Results for crystals of space group P6/mmm: density of states near the Fermi level, c-axis product of resistivity and mean free path, Drude plasma energy and Fermi velocity

For 17 crystals of space group P6/mmm, the density of states near the Fermi level, c-axis product of resistivity and mean free path, Drude plasma energy and Fermi velocity were computed at the PBEsol level with the unnamed plane-wave code. The table gives the results.

| crystal | DOS within 0.2 eV of the Fermi level (states/eV per atom) | c-axis product of resistivity and mean free path (×10⁻¹⁶ Ω m²) | Drude plasma energy (eV) | mean Fermi velocity (×10⁵ m/s) |
|---|---|---|---|---|
| TaC2 | 0.450 | 3.99 | 10.27 | 7.8 |
| W | 1.279 | 3.63 | 6.71 | 3.8 |
| ZrC2 | 0.290 | 8.13 | 8.36 | 8.6 |
| SrGe2 | 0.427 | 26.66 | 5.23 | 7.1 |
| LaPd2 | 0.612 | 25.09 | 3.99 | 4.1 |
| TaP2 | 0.620 | 4.37 | 9.36 | 7.1 |
| NbAl2 | 0.604 | 10.06 | 4.75 | 4.3 |
| NaCu2 | 0.274 | 20.88 | 6.45 | 10.0 |
| SrSi2 | 0.566 | 25.50 | 5.66 | 6.3 |
| NbC2 | 0.444 | 4.02 | 10.23 | 8.4 |
| NbP2 | 0.693 | 4.90 | 8.69 | 6.4 |
| SrB2 | 0.493 | 14.72 | 4.59 | 4.1 |
| LaRu2 | 1.132 | 17.12 | 4.40 | 3.3 |
| ZrP2 | 0.601 | 8.89 | 8.09 | 7.1 |
| VAl2 | 0.929 | 9.83 | 3.72 | 2.4 |
| ScP2 | 0.479 | 13.32 | 7.62 | 8.1 |
| MgCu2 | 0.339 | 7.25 | 8.60 | 10.2 |

In most pairs of crystals, the one with the larger c-axis product of resistivity and mean free path has the lower Drude plasma energy. An exception appears between SrSi2 (c-axis product of resistivity and mean free path 25.50 ×10⁻¹⁶ Ω m², Drude plasma energy 5.66 eV) and VAl2 (c-axis product of resistivity and mean free path 9.83 ×10⁻¹⁶ Ω m², Drude plasma energy 3.72 eV). The c-axis product of resistivity and mean free path is larger for SrSi2, but its Drude plasma energy is higher. A further exception is NbP2: its c-axis product of resistivity and mean free path of 4.90 ×10⁻¹⁶ Ω m² is larger than the 3.63 ×10⁻¹⁶ Ω m² of W, yet its Drude plasma energy (8.69 eV) is higher than that of W (6.71 eV). The mean Drude plasma energy is 9.62 eV for the 3 crystals that contain carbon and 6.28 eV for the remaining ones. No crystal in the table exceeds the Drude plasma energy of TaC2, and none falls below that of VAl2.